Bulk modulus, Poisson's ratio, elastic constant C33 and elastic constant C11 for crystals that contain platinum

The table holds calculated bulk modulus, Poisson's ratio, elastic constant C33 and elastic constant C11. It covers 14 crystals that contain platinum. The method is EAM, and the program is LAMMPS 22 Jul 2025.

| crystal | structure | bulk modulus (GPa) | Poisson's ratio | C33 (GPa) | C11 (GPa) |
|---|---|---|---|---|---|
| AlCu2Pt | I-4m2 | 128 | 0.3701 | 139.0 | 161.35 |
| Co3Cu3Pt2 | P4mm | 174 | 0.3640 | 210.5 | 206.23 |
| Ni2PdPt | I-4m2 | 203 | 0.3800 | 255.2 | 233.50 |
| CoNiCuPt | P4mm | 167 | 0.3476 | 195.7 | 246.55 |
| Fe2NiPt | R-3m | 159 | 0.3767 | 266.8 | 258.68 |
| FeCoNiPt | P4mm | 174 | 0.3765 | 167.4 | 265.53 |
| CoCuPt2 | I-4m2 | 220 | 0.3776 | 257.8 | 265.72 |
| Co6NiPt | P-6m2 | 197 | 0.3495 | 360.9 | 268.78 |
| CoNiPt | I4mm | 193 | 0.3665 | 197.9 | 291.03 |
| CoNiPt | P4/nmm | 192 | 0.3663 | 196.1 | 292.04 |
| Co3Pd3Pt2 | P4mm | 228 | 0.3715 | 254.1 | 292.22 |
| FeAuPt2 | P4/mmm | 245 | 0.3779 | 310.0 | 299.13 |
| FeCo3Pt4 | P-4m2 | 223 | 0.3696 | 227.0 | 305.68 |
| Pd2Pt7 | P-31m | 281 | 0.3942 | 379.2 | 380.44 |

The elastic constant C33 ranges from 139.0 GPa for AlCu2Pt to 379.2 GPa for Pd2Pt7. Crystals with a higher elastic constant C33 mostly have a higher bulk modulus as well. Fe2NiPt and CoNiPt (I4mm) are one exception to this. The elastic constant C33 of Fe2NiPt is higher (266.8 GPa against 197.9 GPa). Its bulk modulus is lower (159 GPa against 193 GPa). For the 3 crystals that contain palladium, the elastic constant C33 averages 296.2 GPa. For all others it averages 229.9 GPa.